Calculations with UPET 0.3.1 at the PET-MAD-S 1.6 level furnish the formation energy, density, shear modulus and volume per atom of the 7 crystals of space group Amm2 that contain nitrogen collected in the following table.

```
crystal     formation energy (eV/atom)  density (g/cm³)  shear modulus (GPa)  volume per atom (Å³)
Nb6Si2CN3                       -0.555              7.1                92.49                  13.0
TaNb4C3N2                       -0.812              9.0               135.76                  11.3
NbV2CN2                         -0.815              6.5               137.30                  10.0
Zr3Hf3C2N4                      -1.716             10.1               151.80                  12.2
TiTa2CN2                        -1.117             10.9               156.58                  11.4
Hf3Nb5C7N                       -0.974              9.8               173.31                  11.6
Nb3V2CN4                        -1.139              7.4               205.22                  10.1
```

Taken as a whole, the table shows the shear modulus decreasing as the formation energy increases, albeit not in every case. Compare Hf3Nb5C7N with Zr3Hf3C2N4. With -0.974 eV/atom against -1.716 eV/atom, Hf3Nb5C7N has a higher formation energy, yet its shear modulus of 173.31 GPa is higher than the 151.80 GPa of Zr3Hf3C2N4.